Table of minimum direct gaps for crystals that contain sulfur

I have now computed minimum direct gaps for 8 crystals that contain sulfur with HSE03, running VASP, and the results are collected in the following table. The starting point was a set of structures relaxed earlier with r2SCAN. I list the mean atomic mass for reference. It comes from the chemical formula, not from the calculations.

| crystal | structure | mean atomic mass (u) | minimum direct gap (eV) |
|---|---|---|---|
| PtSnS4 | P2/m | 74 | 0.477 |
| ZrHfSn2S8 | C2/m | 64 | 1.010 |
| Cd4TeSe2S | Cm | 96 | 1.134 |
| GaAgTeS | I2_12_12_1 | 84 | 1.360 |
| Mg2TeS | P4/mmm | 52 | 1.825 |
| Mg4TeSe2S | Cm | 52 | 2.711 |
| FeS2 | Pnnm | 40 | 2.762 |
| NaCuH2S2 | Pccm | 25 | 2.804 |

I find the largest minimum direct gap for NaCuH2S2, at 2.804 eV, and the smallest minimum direct gap for PtSnS4, at 0.477 eV. I see a general tendency for a larger minimum direct gap to go with a lower mean atomic mass. The trend does not hold for Cd4TeSe2S and PtSnS4. Although the minimum direct gap of Cd4TeSe2S is larger (1.134 eV compared with 0.477 eV), its mean atomic mass of 96 u is higher than the 74 u of PtSnS4.